Calculated mean nearest-neighbour distance and surface energy of films with (100) faces

The following table holds 13 films with (100) faces. For each of them the mean nearest-neighbour distance and surface energy were calculated with r2SCAN, and the program used was the unnamed code.

\begin{tabular}{lrrrr}
\hline
crystal & crystal structure & film & mean nearest-neighbour distance (Å) & surface energy (J/m²) \\
\hline
TaMo(100) & Cmmm & 9.7 Å & 2.677 & 3.494 \\
YSc2In2N5(100) & C2/m & 14.0 Å & 2.205 & 2.400 \\
Sc3GaN4(100) & I4/mmm & 4.5 Å & 2.102 & 1.115 \\
Nb8In(100) & I4/mmm & 4.9 Å & 2.694 & 2.661 \\
Cu3SbSe4(100) & I-42m & 8.4 Å & 2.388 & 0.606 \\
MgPd2Pt5(100) & I4/mmm & 3.9 Å & 2.658 & 1.994 \\
Sc4AlN5(100) & I4/m & 10.4 Å & 2.090 & 1.833 \\
CdSn4Se5(100) & I4/m & 14.0 Å & 2.743 & 0.277 \\
Zr2Au(100) & I4/mmm & 5.0 Å & 2.888 & 1.881 \\
ZrO2(100) & P4\_2/nmc & 3.6 Å & 1.988 & 1.037 \\
Zn2CdTe3(100) & I-4m2 & 11.0 Å & 2.652 & 0.291 \\
AuSn4(100) & Ccce & 6.6 Å & 2.701 & 0.380 \\
NiPdGe2(100) & Pmn2\_1 & 5.3 Å & 2.356 & 1.269 \\
\hline
\end{tabular}

The mean nearest-neighbour distance is largest for Zr2Au(100), at 2.888 Å, and smallest for ZrO2(100), at 1.988 Å. The surface energy and the mean nearest-neighbour distance do not appear to be related in any clear way here.